Calculations with PBE0 in the unnamed plane-wave code were carried out for 13 films with (11-20) faces. The table gives the resulting ionisation energy and minimum direct gap. Prior to these calculations, all structures had been relaxed using PBEsol.

```json
[
  {"crystal": "Sc3InN4(11-20)", "crystal structure": "R-3m", "film": "8.0 Å", "ionisation energy (eV)": 4.5, "minimum direct gap (eV)": 2.184},
  {"crystal": "YScInN3(11-20)", "crystal structure": "P3m1", "film": "10.0 Å", "ionisation energy (eV)": 4.5, "minimum direct gap (eV)": 2.600},
  {"crystal": "Sc2AlInN4(11-20)", "crystal structure": "R-3m", "film": "7.9 Å", "ionisation energy (eV)": 4.7, "minimum direct gap (eV)": 2.317},
  {"crystal": "Al2TeC(11-20)", "crystal structure": "R3m", "film": "10.8 Å", "ionisation energy (eV)": 5.3, "minimum direct gap (eV)": 1.939},
  {"crystal": "Pb5Te2Se2S(11-20)", "crystal structure": "R3m", "film": "4.4 Å", "ionisation energy (eV)": 5.4, "minimum direct gap (eV)": 2.620},
  {"crystal": "AlGa4Sb5(11-20)", "crystal structure": "R3m", "film": "4.3 Å", "ionisation energy (eV)": 5.6, "minimum direct gap (eV)": 2.525},
  {"crystal": "AlIn4Sb2P3(11-20)", "crystal structure": "R3m", "film": "8.6 Å", "ionisation energy (eV)": 5.7, "minimum direct gap (eV)": 2.334},
  {"crystal": "GaIn3N4(11-20)", "crystal structure": "R3m", "film": "8.6 Å", "ionisation energy (eV)": 6.2, "minimum direct gap (eV)": 2.055},
  {"crystal": "Zn5Te3S2(11-20)", "crystal structure": "R3m", "film": "8.2 Å", "ionisation energy (eV)": 6.3, "minimum direct gap (eV)": 3.489},
  {"crystal": "AlBiO3(11-20)", "crystal structure": "R3c", "film": "10.7 Å", "ionisation energy (eV)": 6.9, "minimum direct gap (eV)": 4.090},
  {"crystal": "ZnS(11-20)", "crystal structure": "P6_3mc", "film": "5.7 Å", "ionisation energy (eV)": 7.2, "minimum direct gap (eV)": 4.605},
  {"crystal": "MgGaInO4(11-20)", "crystal structure": "R3m", "film": "6.7 Å", "ionisation energy (eV)": 7.4, "minimum direct gap (eV)": 4.131},
  {"crystal": "LaAlO3(11-20)", "crystal structure": "R-3c", "film": "8.0 Å", "ionisation energy (eV)": 7.6, "minimum direct gap (eV)": 6.118}
]
```

Averaged over the 3 crystals that contain scandium, the ionisation energy is 4.6 eV. For the others the average is 6.4 eV. There is a general tendency for the minimum direct gap to be larger in crystals whose ionisation energy is higher. GaIn3N4(11-20) and YScInN3(11-20) run against this tendency. GaIn3N4(11-20) has the higher ionisation energy of the two (6.2 eV against 4.5 eV), yet its minimum direct gap is smaller (2.055 eV against 2.600 eV).